Maximum shift of a host atom and maximum gap near the Fermi level of point defects in crystals that contain oxygen

VASP 6.6.1 calculations with PBEsol give the maximum shift of a host atom and maximum gap near the Fermi level listed here for 10 point defects in crystals that contain oxygen.

| crystal | crystal structure | defect | max. shift of a host atom (Å) | max. gap near the Fermi level (eV) |
|---|---|---|---|---|
| CsPH2O4 | P2_1/m | O vacancy (site 1 of 3), cell of 31 atoms | 1.051 | 5.382 |
| NaLiTa2O6 | R3 | Li-on-Na antisite, cell of 40 atoms | 0.133 | 3.309 |
| Li2NbSbO6 | R3 | Nb-on-Sb antisite, cell of 40 atoms | 0.073 | 2.855 |
| ZrTiO4 | P2_1/m | O vacancy (site 1 of 4), cell of 23 atoms | 0.189 | 2.762 |
| AlGa2InO6 | R3 | Ga-on-In antisite, cell of 40 atoms | 0.152 | 2.574 |
| CaSnO3 | R-3 | Sn-on-Ca antisite, cell of 30 atoms | 0.091 | 1.322 |
| SiSn3O8 | Immm | Sn vacancy (site 2 of 2), cell of 35 atoms | 0.183 | 0.844 |
| Na3Ag3I2O2 | P-4m2 | O interstitial, cell of 31 atoms | 0.495 | 0.540 |
| Bi2SeO2 | I4/mmm | Se vacancy, cell of 24 atoms | 0.035 | 0.477 |
| ZnIn4CdO8 | F-43m | O interstitial, cell of 29 atoms | 0.720 | 0.324 |

The O vacancy in CsPH2O4 has the largest maximum gap near the Fermi level in the table, 5.382 eV, and the O interstitial in ZnIn4CdO8 the smallest, 0.324 eV. Sorting by the maximum gap near the Fermi level leaves the maximum shift of a host atom without a clear pattern.